Crystals of space group I4/m: calculated band gaps

Using SIESTA with PBEsol, we computed the band gaps of 6 crystals of space group I4/m, and the table reports the results. The crystal structures had been relaxed with r2SCAN before these calculations. The mean atomic mass in the table is not a result of the calculations but follows directly from the formula.

```
crystal    mean atomic mass (u)  band gap (eV)
TiRuPb2O6                 65.93            0.0
Sc4InN5                   36.47            0.9
V5S4                      42.55            0.0
Sc4GaN5                   31.96            0.5
Nb4N5                     49.07            0.0
Sc4AlN5                   27.68            0.2
```

In general, the band gap is smaller where the mean atomic mass is higher, with some exceptions. Sc4InN5 runs against this trend. Its mean atomic mass is higher than that of Sc4AlN5 (36.47 u against 27.68 u), yet its band gap is larger (0.9 eV against 0.2 eV). In the series Sc4AlN5 0.2 eV, Sc4GaN5 0.5 eV, Sc4InN5 0.9 eV, only one element changes, moving down a group of the periodic table, and the band gap rises at each step.